Below are 7 sheets that contain sulfur. For each one, the table shows the ionisation energy, electron affinity and minimum direct gap that come out of our LDA calculations in SIESTA 5.4.2. Before these calculations, we relax the crystal structures with a different method, PBE+D3(BJ).

```
crystal           form  ionisation energy (eV)  electron affinity (eV)  minimum direct gap (eV)
ZrS2          3 layers                     6.4                   5.583                    1.483
Pd3P2S8       3 layers                     6.2                   4.800                    1.594
InS           3 layers                     6.1                   5.066                    1.067
Mo2SeS3   single layer                     6.0                   4.245                    1.715
Mo3Se2S4  single layer                     5.9                   4.208                    1.702
NbS2Cl2   single layer                     5.8                   4.235                    1.572
Pt3Se4S2      2 layers                     5.2                   4.861                    0.422
```

If we compare any two crystals, the one with the larger minimum direct gap most often has the smaller electron affinity. Not every pair follows it. ZrS2 has a minimum direct gap of 1.483 eV and Pt3Se4S2 one of 0.422 eV, but the electron affinity of ZrS2 is 5.583 eV, which is larger than the 4.861 eV of Pt3Se4S2. If we scan the electron affinity column, ZrS2 comes out on top and Mo3Se2S4 ends up at the bottom. If we split the table, the 3 crystals that contain selenium average 4.438 eV in electron affinity, while the rest average 4.921 eV.